Density of states near the Fermi level and Fermi velocity of crystals that contain nitrogen

Values of density of states near the Fermi level and Fermi velocity for 9 crystals that contain nitrogen. They were calculated in GPAW 26.7.0 with PBE. The calculations use structures relaxed beforehand with LDA.

| crystal | DOS within 0.2 eV of the Fermi level (states/eV per atom) | mean Fermi velocity (×10⁵ m/s) |
|---|---|---|
| CdSnN2 (R3m) | 0.15 | 1.9 |
| TaN (wurtzite) | 0.21 | 3.3 |
| TaN (NiAs type) | 0.25 | 5.0 |
| Cu2NF (P-4m2) | 0.31 | 3.7 |
| ZrMoCN (P3m1) | 0.38 | 3.7 |
| TiN (rock salt) | 0.40 | 7.4 |
| Cu2NCl (C2) | 0.41 | 3.7 |
| NbN (rock salt) | 0.43 | 9.1 |
| Cu2BrN (C2) | 0.54 | 4.7 |

The density of states near the Fermi level follows the Fermi velocity in most cases. A higher Fermi velocity tends to mean a higher density of states near the Fermi level. Compare TaN (NiAs type) with Cu2NCl. TaN (NiAs type) has the higher Fermi velocity (5.0 ×10⁵ m/s against 3.7 ×10⁵ m/s), but its density of states near the Fermi level is lower (0.25 states/eV per atom against 0.41 states/eV per atom). TiN and Cu2BrN also break the trend. TiN has the higher Fermi velocity (7.4 ×10⁵ m/s against 4.7 ×10⁵ m/s), but its density of states near the Fermi level of 0.40 states/eV per atom is lower than the 0.54 states/eV per atom of Cu2BrN. The highest Fermi velocity is that of NbN, at 9.1 ×10⁵ m/s. The lowest Fermi velocity is that of CdSnN2, at 1.9 ×10⁵ m/s.